### Films with (110) faces that contain bismuth: ionisation energy and electron affinity

The table lists ionisation energy and electron affinity for 11 films with (110) faces that contain bismuth, calculated with r2SCAN in VASP.

```
crystal         crystal structure    film  ionisation energy (eV)  electron affinity (eV)
CdSiBi2(110)                I-42d   9.2 Å                     4.4                     4.2
CsNa2Bi(110)              Heusler   5.7 Å                     2.1                     1.7
LaBiTe2O(110)              P4/nmm   8.5 Å                     4.5                     4.0
YPtBi(110)           half-Heusler   4.8 Å                     3.5                     3.4
BiVO4(110)               I4_1/amd   7.7 Å                     7.7                     5.3
NbBiO4(110)                Cmc2_1   7.6 Å                     7.0                     4.1
Ba2FeBiO6(110)              Fm-3m   8.7 Å                     5.1                     4.2
Na3Bi(110)                  Fm-3m  13.4 Å                     3.5                     3.4
Ca2AuBi(110)              Heusler  10.6 Å                     3.3                     3.0
BiAsSe(110)                  Pnma   8.7 Å                     4.9                     3.8
TiCoBi(110)          half-Heusler   6.3 Å                     4.2                     4.1
```

As a tendency, electron affinity is larger in crystals whose ionisation energy is higher. The tendency does not hold for BiAsSe(110) and TiCoBi(110). Although the ionisation energy of BiAsSe(110) (4.9 eV) is higher than that of TiCoBi(110) (4.2 eV), its electron affinity (3.8 eV) is smaller than that of TiCoBi(110) (4.1 eV). Likewise, NbBiO4(110) has a higher ionisation energy than CdSiBi2(110) (7.0 eV against 4.4 eV) and still a smaller electron affinity (4.1 eV against 4.2 eV). Ionisation energy ranges from 2.1 eV for CsNa2Bi(110) to 7.7 eV for BiVO4(110).